Density and lattice parameter a of crystals of space group Fm-3m

This entry gives density and lattice parameter a for 12 crystals of space group Fm-3m. The values come from RPBE calculations in SIESTA.

| crystal | density (g/cm³) | a (Å) |
|---|---|---|
| Cs6TeSF2 | 3.940 | 11.88 |
| ZrNbCl6 | 2.692 | 9.93 |
| HfNbCl6 | 3.321 | 9.89 |
| TiNbCl6 | 2.555 | 9.72 |
| Ba2SnPbO6 | 7.034 | 8.70 |
| Ba2YNbO6 | 5.796 | 8.59 |
| Ba2LaPO6 | 6.153 | 8.36 |
| Ba2HfTiO6 | 6.963 | 8.29 |
| La3In | 6.300 | 8.24 |
| K2NbSbO6 | 4.783 | 8.14 |
| Ba2NbAlO6 | 6.130 | 8.10 |
| Ba2TaAlO6 | 7.250 | 8.09 |

Density ranges from 2.555 g/cm³ for TiNbCl6 to 7.250 g/cm³ for Ba2TaAlO6. Lattice parameter a and density tend to move in opposite directions. Where the lattice parameter a is larger, the density is mostly lower. Ba2SnPbO6 goes against this: its lattice parameter a is larger than that of K2NbSbO6 (8.70 Å against 8.14 Å), yet its density is higher (7.034 g/cm³ against 4.783 g/cm³). Cs6TeSF2 and TiNbCl6 also break the trend. Cs6TeSF2 has the larger lattice parameter a (11.88 Å against 9.72 Å), but its density of 3.940 g/cm³ is higher than the 2.555 g/cm³ of TiNbCl6. Down one group: TiNbCl6 2.555 g/cm³, ZrNbCl6 2.692 g/cm³, HfNbCl6 3.321 g/cm³. The density rises at each step.